Computed density and volume per atom for crystals of space group Cmcm that contain oxygen

We calculated the density and volume per atom of 9 crystals of space group Cmcm that contain oxygen. The method was PET-OMat-S, and the runs were done in UPET 0.3.1. The mean atomic mass is the exception among the columns. It follows from the formula alone.

| crystal | mean atomic mass (u) | density (g/cm³) | volume per atom (Å³) |
|---|---|---|---|
| CaIrO3 | 56 | 8.0 | 11.6 |
| Y3TaO7 | 51 | 6.3 | 13.4 |
| LiTaO3 | 47 | 5.5 | 14.3 |
| CdSeO4 | 43 | 4.6 | 15.3 |
| Na2WO4 | 42 | 4.3 | 16.0 |
| ZnSeO4 | 35 | 4.5 | 12.9 |
| Na2MoO4 | 29 | 3.1 | 15.6 |
| ZrAl2O5 | 28 | 4.1 | 11.5 |
| Na2SO4 | 20 | 2.6 | 13.0 |

In the table, CaIrO3 has the highest density. That value is 8.0 g/cm³. At the other end sits Na2SO4, with 2.6 g/cm³. Now compare the mean atomic mass with the density. Crystals whose mean atomic mass is higher mostly have a higher density too. This is a tendency, not a strict rule.

Na2WO4 and ZnSeO4 break the pattern. The mean atomic mass of Na2WO4 is higher: 42 u against 35 u. But its density is lower: 4.3 g/cm³ against 4.5 g/cm³. Take the 3 crystals that contain sodium as one group. Their density averages 3.3 g/cm³. Everything else averages 5.5 g/cm³.